### Band gap, ionisation energy and mean nearest-neighbour distance for a set of films that contain lithium

This table holds calculated band gap, ionisation energy and mean nearest-neighbour distance for 12 films that contain lithium. The method is PBE, the program GPAW 26.7.0.

| crystal | crystal structure | film | band gap (eV) | ionisation energy (eV) | mean nearest-neighbour distance (Å) |
|---|---|---|---|---|---|
| Li5Ga5Te8Se2(11-20) | – | 11 Å, Se at the surface | 0.73 | 5.22 | 2.534 |
| Li3P(11-20) | P6_3/mmc | 8.5 Å | 0.92 | 3.92 | 2.443 |
| LiBeP(100) | P4/nmm | 9.0 Å | 1.34 | 4.44 | 2.288 |
| LiGaSe2(11-20) | – | 8 Å, Se at the surface | 1.35 | 5.75 | 2.388 |
| Li4In2Te3(111) | – | 11 Å, In at the surface | 1.66 | 4.44 | 2.916 |
| LiGaTe2(110) | I-42d | 6.8 Å | 1.80 | 5.56 | 2.619 |
| Li3PS4(100) | I-42m | 14.0 Å | 1.99 | 5.79 | 2.185 |
| LiAg3Cl4(100) | C2/m | 6.4 Å | 2.03 | 5.88 | 2.526 |
| Li2ScBiS4(010) | C2/m | 7.6 Å | 2.41 | 5.64 | 2.434 |
| LiAg3Br4(010) | C2/m | 4.1 Å | 2.67 | 6.28 | 2.464 |
| Li2S(111) | antifluorite | 6.6 Å | 3.52 | 4.72 | 2.443 |
| Li2ICl(11-20) | R-3m | 8.0 Å | 3.95 | 6.02 | 2.460 |

Li4In2Te3(111) has the largest mean nearest-neighbour distance, 2.916 Å, and Li3PS4(100) the smallest, 2.185 Å. Here the mean nearest-neighbour distance says little about the ionisation energy. LiAg3Br4(010) and Li2S(111) have nearly the same mean nearest-neighbour distance, 2.464 Å and 2.443 Å, but clearly different ionisation energies, 6.28 eV and 4.72 eV.